## Calculated minimum optical phonon frequency and mean nearest-neighbour distance of crystals that contain aluminium

The table below gives the minimum optical phonon frequency and mean nearest-neighbour distance of 8 crystals that contain aluminium, calculated with MEAM in LAMMPS 22 Jul 2025.

| crystal | min. optical phonon at Γ (cm⁻¹) | mean nearest-neighbour distance (Å) |
|---|---|---|
| TiAl3 (Cu3Au type) | 224.10 | 2.853 |
| TiAl2 (Cmmm) | 180.95 | 2.841 |
| TiAl4Ni (Amm2) | 143.52 | 2.696 |
| Al3Co (Cu3Au type) | 190.15 | 2.693 |
| Al6Co (C2/m) | 125.25 | 2.661 |
| Al2Ni (P-3m1) | 205.24 | 2.530 |
| AlFe3 (Fm-3m) | 232.35 | 2.493 |
| Al2CoNi (P2_1) | 129.44 | 2.389 |

The largest mean nearest-neighbour distance in the table belongs to TiAl3, at 2.853 Å, and the smallest to Al2CoNi, at 2.389 Å. No clear pattern links the minimum optical phonon frequency to the mean nearest-neighbour distance in these data.